### Crystals that contain potassium: Poisson's ratio, transverse speed of sound and density

The table below lists Poisson's ratio, transverse speed of sound and density for 10 crystals that contain potassium, all calculated with PBE in SIESTA.

```
crystal	structure	Poisson's ratio	transverse speed of sound (km/s)	density (g/cm³)
KH	rock salt	0.20	2.7	1.4
RbK3H4	Pm-3m	0.20	2.4	1.8
RbKH2	R-3m	0.21	2.1	2.1
K4H3Br	Pm-3m	0.23	2.3	1.7
KF	rock salt	0.25	2.7	2.4
CsK3Cl4	Pm-3m	0.27	1.9	2.3
KNiF3	cubic perovskite	0.29	3.1	3.8
K2AgAuO4	P-1	0.31	2.1	5.8
K4SnTe4	P-43m	0.32	1.3	3.4
KTlCl2	P-3m1	0.33	1.4	4.0
```

In most cases, a crystal whose density is higher also has a higher Poisson's ratio. Compared with K4H3Br, RbK3H4 has a higher density, 1.8 g/cm³ against 1.7 g/cm³. Even so, its Poisson's ratio of 0.20 is lower than that of K4H3Br, 0.23. The 4 crystals that contain hydrogen have a mean density of 1.8 g/cm³. The others average 3.6 g/cm³. In this set the density is highest for K2AgAuO4 (5.8 g/cm³) and lowest for KH (1.4 g/cm³).